### Table of calculated mean nearest-neighbour distance and band gap: crystals of space group P-3m1 that contain selenium

For 10 crystals of space group P-3m1 that contain selenium, the mean nearest-neighbour distance and band gap were calculated with rev-vdW-DF2 using CP2K, and the results are given in the table.

| crystal | mean nearest-neighbour distance (Å) | band gap (eV) |
|---|---|---|
| Ti2PtSe2S4 | 2.45 | 0.00 |
| WSeS | 2.47 | 0.80 |
| TiSeS | 2.51 | 0.00 |
| HfSeS | 2.61 | 0.23 |
| ZrSeS | 2.62 | 0.48 |
| Al2Ge2Se5 | 2.67 | 0.00 |
| MoSn3Se8 | 2.72 | 0.00 |
| HfSn3Se8 | 2.73 | 0.00 |
| Sc2Ge2Se5 | 2.73 | 0.83 |
| ZrSn3Se8 | 2.76 | 0.28 |

No steady rise or fall in the band gap is observed when a single element is replaced by its heavier group homologues (TiSeS 0.00 eV, ZrSeS 0.48 eV, HfSeS 0.23 eV). No clear relation between mean nearest-neighbour distance and band gap is apparent in this table. For MoSn3Se8 and Sc2Ge2Se5, the mean nearest-neighbour distance is almost identical (2.72 Å against 2.73 Å), whereas the band gap differs clearly (0.00 eV against 0.83 eV).